Table of density and mean nearest-neighbour distance for crystals of three elements

The density and mean nearest-neighbour distance given here for 11 crystals of three elements are results of PET-MAD-S 1.6 calculations carried out with UPET 0.3.1. Values of the mean atomic mass derive from the formula rather than from the calculations.

```
crystal   structure  mean atomic mass (u)  density (g/cm³)  mean nearest-neighbour distance (Å)
Al3BN4         P3m1                    18             3.29                                1.759
FeNiB2       P2_1/m                    34             7.29                                1.925
Hf2Nb3N5       R-3m                    71            10.46                                2.206
Ti2Nb3N5       C2/m                    44             7.20                                2.121
YInN2        P4/mmm                    58             7.00                                2.394
Y3AlP4        Pm-3m                    52             3.95                                2.799
In2SbN       Pmn2_1                    91             6.57                                2.344
Al2SbAs      P4/mmm                    63             4.95                                2.760
Zr2HfO6        Immm                    51             7.75                                2.192
ZnSnO3         C2/m                    46             6.32                                1.958
LuSc2F9        Cmmm                    36             3.49                                2.025
```

Y3AlP4 has the largest mean nearest-neighbour distance of the table, 2.799 Å, and Al3BN4 the smallest, 1.759 Å. Where the mean nearest-neighbour distance is larger, the mean atomic mass is usually higher too. An exception is Y3AlP4: its mean nearest-neighbour distance is larger than that of Hf2Nb3N5 (2.799 Å against 2.206 Å), yet its mean atomic mass is lower (52 u against 71 u).